Computed change in volume per atom and distance to the site's neighbours for point defects in crystals that contain niobium

Here are 12 point defects in crystals that contain niobium, each with its change in volume per atom and distance to the site's neighbours as calculated using PET-OMAD-S in UPET 0.3.1.

```
crystal	crystal structure	defect	change in volume (%)	mean distance to neighbours (Å)
NbSi2	P6_222	16.7% Sc	1.52	2.721
Nb	bcc	6.25% Ba	3.83	2.965
BaNbS3	P6_3/mmc	Zr-doped, cell of 30 atoms	1.46	2.540
NbN	NiAs type	5.56% P	2.90	2.341
NbAs	I4_1md	25% Zr	3.65	2.662
NbSi7C8	P3m1	4.76% Ga	0.91	2.011
TaNb3N4	Imm2	8.33% Bi	2.78	2.422
Nb3Sb	P4_2/mmc	16.7% Ti, −1.6% biaxial strain in the (001) plane	-0.83	3.008
NbMo2	P-3m1	11.1% Ta	0.03	2.755
NbC	rock salt	12.5% N	-0.41	2.289
Nb4AsP3	Cm	Sn-doped, +1% biaxial strain in the (001) plane, cell of 24 atoms	1.94	2.680
TaNb2MoAs8	Cm	6.25% Al	-0.03	2.795
```

Plotting the change in volume per atom against the distance to the site's neighbours for these crystals would give a scatter with no clear trend. No crystal in the table has a distance to the site's neighbours above that of Nb3Sb with 16.7% Ti, which comes to 3.008 Å, and none falls below that of NbSi7C8 with 4.76% Ga, at 2.011 Å.